Crystals that contain germanium: volume per atom, formation energy and maximum atomic spin moment

We start from a table of 8 crystals that contain germanium. For each one it gives the volume per atom, formation energy and maximum atomic spin moment, as calculated with PBEsol in VASP.

| crystal | volume per atom (Å³) | formation energy (eV/atom) | max. spin moment of an atom (μB) |
|---|---|---|---|
| Fe4Co2SiGe (P-4m2) | 10.876 | −0.32 | 2.64 |
| Co4GeSn (P-6m2) | 12.224 | 0.02 | 0.72 |
| MnNiPdGe (F-43m) | 13.111 | −0.22 | 3.57 |
| GaCo2Pt2Ge (P-6m2) | 13.429 | −0.22 | 1.17 |
| MnAlGe (P4/nmm) | 14.383 | −0.24 | 1.78 |
| MgFeGe (P-62m) | 15.123 | −0.11 | 1.90 |
| GdCrGe3 (P6_3/mmc) | 17.546 | −0.45 | 6.66 |
| SrEuSi2Ge2 (Imm2) | 22.207 | −0.53 | 6.50 |

The largest maximum atomic spin moment in the table is that of GdCrGe3, at 6.66 μB. At the other end stands Co4GeSn, with 0.72 μB. Crystals with a higher formation energy mostly have a smaller maximum atomic spin moment. Not every pair follows this. Although MnNiPdGe has a higher formation energy than MnAlGe (−0.22 eV/atom against −0.24 eV/atom), its maximum atomic spin moment is larger (3.57 μB against 1.78 μB).

The calculations say nothing about whether each of these crystals can be made. Some of them exist only on paper so far.